Table of minimum optical phonon frequency, bulk modulus and Debye temperature for crystals of space group Pm

This table gives calculated values of the minimum optical phonon frequency, bulk modulus and Debye temperature for 13 crystals of space group Pm, obtained with Stillinger-Weber in LAMMPS 22 Jul 2025.

| crystal | min. optical phonon at Γ (cm⁻¹) | bulk modulus (GPa) | elastic Debye temperature (K) |
|---|---|---|---|
| Zn3HgSeS3 | 69 | 75.4 | 269 |
| Zn2TeSe | 61 | 74.8 | 272 |
| ZnCd2HgS4 | 77 | 65.5 | 283 |
| Zn3Cd3Te4S2 | 51 | 59.7 | 240 |
| Zn7HgTe7Se | 37 | 57.2 | 209 |
| ZnCd2HgSe4 | 62 | 56.6 | 233 |
| Hg4Se3S | 47 | 55.4 | 174 |
| Cd4TeSeS2 | 70 | 53.8 | 263 |
| Hg4TeSe2S | 43 | 52.0 | 163 |
| Cd4TeSe2S | 67 | 51.8 | 247 |
| Cd2Hg2Te3S | 47 | 47.6 | 173 |
| ZnCd3Te4 | 53 | 45.3 | 195 |
| ZnCd2HgTe4 | 48 | 45.2 | 179 |

There is a general tendency for the minimum optical phonon frequency to be higher where the Debye temperature is higher. The tendency does not hold for Zn7HgTe7Se and Hg4Se3S. The Debye temperature of Zn7HgTe7Se, 209 K, is higher than that of Hg4Se3S, 174 K, but its minimum optical phonon frequency, 37 cm⁻¹, is lower than the 47 cm⁻¹ of Hg4Se3S.

Another exception is Zn2TeSe. Its Debye temperature of 272 K is higher than the 263 K of Cd4TeSeS2, yet its minimum optical phonon frequency, 61 cm⁻¹, is lower than that of Cd4TeSeS2 (70 cm⁻¹). The Debye temperature is highest for ZnCd2HgS4 (283 K) and lowest for Hg4TeSe2S (163 K). The Debye temperature decreases at each step of the series ZnCd2HgS4 283 K, ZnCd2HgSe4 233 K, ZnCd2HgTe4 179 K, in which only one element changes, moving down a group of the periodic table.